We calculated the distance to the site's neighbours, density of states near the Fermi level and change in volume per atom of 10 point defects in crystals that contain silver with PBE. The calculations were run in CP2K, and the results are collected in the table below.

| crystal | crystal structure | defect | mean distance to neighbours (Å) | DOS within 0.4 eV of the Fermi level (states/eV per atom) | change in volume (%) |
|---|---|---|---|---|---|
| Zr3Ag | P4/mmm | 16.7% Sc, −1% biaxial strain in the (001) plane | 3.1172 | 1.4 | 0.61 |
| Al2CoAg | P4/mmm | 25% Ge, −2.4% biaxial strain in the (001) plane | 2.4635 | 0.5 | 3.88 |
| SrNiAgAs2 | I-4m2 | 25% P, +2% biaxial strain in the (001) plane | 2.4137 | 0.4 | −2.52 |
| CuAgPt | P3m1 | 11.1% Au | 2.8185 | 0.4 | 0.69 |
| In4CuAg | I422 | 25% Mg | 2.9615 | 0.4 | 1.13 |
| AgSnSe2 | R-3m | 14.3% Pb | 3.0276 | 0.3 | 0.74 |
| CuAg11Sn4 | Pmm2 | 12.5% Ge | 2.9789 | 0.3 | −1.08 |
| Al2AgPd | Heusler | 25% Si | 2.7399 | 0.3 | 0.49 |
| AlAg | WC type | 12.5% Pd | 2.8408 | 0.3 | −1.70 |
| AgInTe2 | R3m | Mg-doped, cell of 28 atoms | 2.8533 | 0.2 | 0.98 |

Knowing the change in volume per atom of a crystal here tells one little about its distance to the site's neighbours.